The minimum direct gap and electron affinity given here for 15 films that contain oxygen came from LAK calculations run in VASP. All crystal structures came from an earlier relaxation with r2SCAN.

```
crystal       crystal structure    film  minimum direct gap (eV)  electron affinity (eV)
In2O3(0001)                R-3c  12.1 Å                     1.98                     4.5
Mg5ZnO6(010)               Cmmm  19.0 Å                     4.16                     1.6
Ag2O(111)                 Pn-3m  10.9 Å                     0.66                     4.5
InHO2(100)               Pmn2_1  10.0 Å                     2.27                     4.5
ZrO2(100)              P4_2/nmc  10.8 Å                     4.09                     2.1
MgBi2O6(100)           P4_2/mnm   9.7 Å                     0.98                     7.2
Ge2SnO6(001)               C2/c   7.9 Å                     1.80                     5.8
BaO2(001)                I4/mmm   6.8 Å                     3.11                     1.6
ZrHfO4(010)                Pmmn   7.1 Å                     4.15                     2.1
TiO2(10-11)              P6_222   7.8 Å                     4.07                     4.4
MgHf2O5(010)               Cmcm  10.3 Å                     3.80                     3.7
CaSO4(100)                 Cmcm   3.5 Å                     5.75                     1.7
SnO2(001)                  Pbcn   7.9 Å                     1.17                     6.4
LuOF(0001)                 R-3m  12.4 Å                     5.21                     2.0
HfSnO4(110)              I4_1md   7.2 Å                     2.99                     5.2
```

The largest minimum direct gap in the table belonged to CaSO4(100) (5.75 eV), the smallest to Ag2O(111) (0.66 eV). Where the minimum direct gap was larger, the electron affinity was mostly smaller. An example that did not follow was ZrHfO4(010) against BaO2(001). The minimum direct gap was 4.15 eV for ZrHfO4(010) and 3.11 eV for BaO2(001), yet the electron affinity of ZrHfO4(010) (2.1 eV) was larger than that of BaO2(001) (1.6 eV). A close match in minimum direct gap (4.15 eV for ZrHfO4(010), 4.07 eV for TiO2(10-11)) did not carry over to the electron affinity, which was 2.1 eV and 4.4 eV respectively. Of the crystals in the table, 3 contain tin. Their mean minimum direct gap was 1.99 eV, against 3.35 eV for the others.